## Mean nearest-neighbour distance and density of selected crystals of space group F-43m

For 10 crystals of space group F-43m I calculated mean nearest-neighbour distance and density with SevenNet-0. The runs were done in SevenNet, and the results are in the table.

```
crystal     mean nearest-neighbour distance (Å)  density (g/cm³)
HgSO4                                      1.61            3.054
NaLaHfTiO6                                 2.14            6.266
CaHfSnPbO6                                 2.22            7.664
MoTeS                                      2.53            5.911
AlCuPtRh                                   2.63           11.536
TiAl2Ru                                    2.68            5.715
CoCuAgSn                                   2.72            9.332
NaLuRhSb                                   2.94            8.944
AgAu2Sn                                    2.95           13.026
InAu4Sb                                    2.99           13.293
```

Of all entries, InAu4Sb has the largest mean nearest-neighbour distance, at 2.99 Å. HgSO4 has the smallest, at 1.61 Å. Mean nearest-neighbour distance tends to follow density: the entries with a higher density mostly show a larger mean nearest-neighbour distance. The tendency breaks for CaHfSnPbO6 and TiAl2Ru. Although the density of CaHfSnPbO6 (7.664 g/cm³) is higher than that of TiAl2Ru (5.715 g/cm³), the mean nearest-neighbour distance of CaHfSnPbO6 (2.22 Å) is smaller than that of TiAl2Ru (2.68 Å). A further exception is AlCuPtRh against NaLuRhSb. AlCuPtRh has 11.536 g/cm³ for density and NaLuRhSb has 8.944 g/cm³, so AlCuPtRh has the higher density, while the mean nearest-neighbour distance of AlCuPtRh (2.63 Å) is smaller than that of NaLuRhSb (2.94 Å).